## Worked example: elastic constant C13 and elastic constant C44 of crystals of space group P-6m2

We start from 13 crystals of space group P-6m2. For each of them the table gives the elastic constant C13 and elastic constant C44, calculated at the PET-MAD-S 1.6 level with UPET. A calculation like this cannot show that a crystal can be made, and some of the crystals listed have so far existed only on paper.

```
crystal	C13 (GPa)	C44 (GPa)
Na2IN	5	5
ZrNbRuC	147	35
MgCdSe2	33	24
TaNbRuC	183	40
AlGaIn2Sn8P4	37	11
HfNbC2	161	130
Ta2Nb3P5	120	164
Na2TlBC2	9	19
BaYMg4	14	18
Li2NCl	3	7
Li6SeC	5	16
NbCu6Mo	120	66
Sc2AgSiN4	94	72
```

Compare the elastic constant C13 with the elastic constant C44: where one is higher, the other is usually higher too. A counterexample is found in TaNbRuC and Ta2Nb3P5: 183 GPa against 120 GPa in elastic constant C13, so TaNbRuC has the higher elastic constant C13, but 40 GPa against 164 GPa in elastic constant C44, so its elastic constant C44 is lower.

Compare also ZrNbRuC with Sc2AgSiN4. With 147 GPa against 94 GPa, ZrNbRuC has the higher elastic constant C13, while its elastic constant C44 is lower: 35 GPa for ZrNbRuC and 72 GPa for Sc2AgSiN4. The elastic constant C44 is highest for Ta2Nb3P5, at 164 GPa, and lowest for Na2IN, at 5 GPa.